## Density of states near the Fermi level and volume per atom of crystals of space group C2/m

The table below gives calculated values of the density of states near the Fermi level and volume per atom for 11 crystals of space group C2/m. All calculations used PBEsol as implemented in the unnamed plane-wave code.

| crystal | DOS within 0.2 eV of the Fermi level (states/eV per atom) | volume per atom (Å³) |
|---|---|---|
| TiNbCN | 0.353 | 10.223 |
| Ta2Nb3N5 | 0.378 | 10.538 |
| Fe2Co4Ni | 1.003 | 10.664 |
| NiCu2Pt | 0.632 | 12.105 |
| TaW7 | 0.388 | 15.875 |
| TiWGe | 0.405 | 15.929 |
| TiCr2S4 | 0.517 | 15.969 |
| MoAs2 | 0.348 | 16.555 |
| Zr2Cu | 0.996 | 18.800 |
| NaLiGa8 | 0.208 | 18.999 |
| GeSn | 0.447 | 22.562 |

No clear relation between density of states near the Fermi level and volume per atom is apparent in this table. Among the crystals listed, the largest volume per atom is found for GeSn, at 22.562 Å³, while TiNbCN has the smallest, at 10.223 Å³.